## Maximum zone-centre phonon frequency without LO shift and band gap across crystals of space group R3m that contain selenium

9 crystals of space group R3m that contain selenium listed. Their maximum zone-centre phonon frequency without LO shift and band gap were calculated with PBE, run in CP2K.

| crystal | max. phonon at Γ, no LO shift (cm⁻¹) | band gap (eV) |
|---|---|---|
| Hg2TeSe | 149 | 0.0 |
| CdHgTeSe | 150 | 0.0 |
| Hg4Te3Se | 150 | 0.0 |
| AuSnTeSe | 133 | 0.0 |
| KNbSe3 | 254 | 0.2 |
| CrAgSe2 | 272 | 0.3 |
| ZnPbTeSe | 190 | 0.8 |
| KSe3Br | 286 | 0.9 |
| CdPbSe2 | 167 | 1.1 |

Sorting by band gap roughly sorts by maximum zone-centre phonon frequency without LO shift too. A larger band gap mostly goes with a higher maximum zone-centre phonon frequency without LO shift. CdPbSe2 and CrAgSe2 go against this. Band gap: 1.1 eV for CdPbSe2, 0.3 eV for CrAgSe2. Maximum zone-centre phonon frequency without LO shift: 167 cm⁻¹ for CdPbSe2, 272 cm⁻¹ for CrAgSe2. So CdPbSe2 has the larger band gap but the lower maximum zone-centre phonon frequency without LO shift. Of these crystals, 3 contain mercury. Their band gaps average 0.0 eV, against 0.6 eV for the others. With PBE, calculated band gaps usually fall below measured ones.